Point defects in crystals that contain calcium: substitution energy and maximum gap near the Fermi level

For 7 point defects in crystals that contain calcium, the substitution energy and maximum gap near the Fermi level were calculated with PBE in CP2K 2026.2 and are given in the table.

<table>
<tr><th>crystal</th><th>crystal structure</th><th>defect</th><th>substitution energy (eV)</th><th>max. gap near the Fermi level (eV)</th></tr>
<tr><td>CaMgF4</td><td>P4/mmm</td><td>Na-doped, cell of 24 atoms</td><td>6.5</td><td>6.13</td></tr>
<tr><td>CaCdF4</td><td>P4/mmm</td><td>Na-doped, cell of 24 atoms</td><td>1.3</td><td>4.62</td></tr>
<tr><td>CsCaCl3</td><td>Cmmm</td><td>Cd-doped, −1.5% biaxial strain in the (110) plane, cell of 30 atoms</td><td>4.1</td><td>4.22</td></tr>
<tr><td>SrCaTi2O6</td><td>I-42m</td><td>Ba-doped, cell of 40 atoms</td><td>0.6</td><td>2.09</td></tr>
<tr><td>Ca2HN</td><td>P-3m1</td><td>O-doped, cell of 36 atoms</td><td>-3.3</td><td>1.41</td></tr>
<tr><td>CaSnO3</td><td>cubic perovskite</td><td>Sr-doped, cell of 40 atoms</td><td>-0.5</td><td>0.85</td></tr>
<tr><td>CaPdBr6</td><td>R-3</td><td>Pt-doped, cell of 32 atoms</td><td>-0.3</td><td>0.61</td></tr>
</table>

The largest maximum gap near the Fermi level in the table belongs to Na-doped CaMgF4 (6.13 eV), the smallest to Pt-doped CaPdBr6 (0.61 eV). Substitution energy and maximum gap near the Fermi level tend to rise together in this table. Pt-doped CaPdBr6 and O-doped Ca2HN do not fit. The substitution energy is higher for Pt-doped CaPdBr6 (-0.3 eV against -3.3 eV), while the maximum gap near the Fermi level of Pt-doped CaPdBr6 is smaller (0.61 eV against 1.41 eV). Defect energies: neutral defects, with atoms exchanged with the pure elements.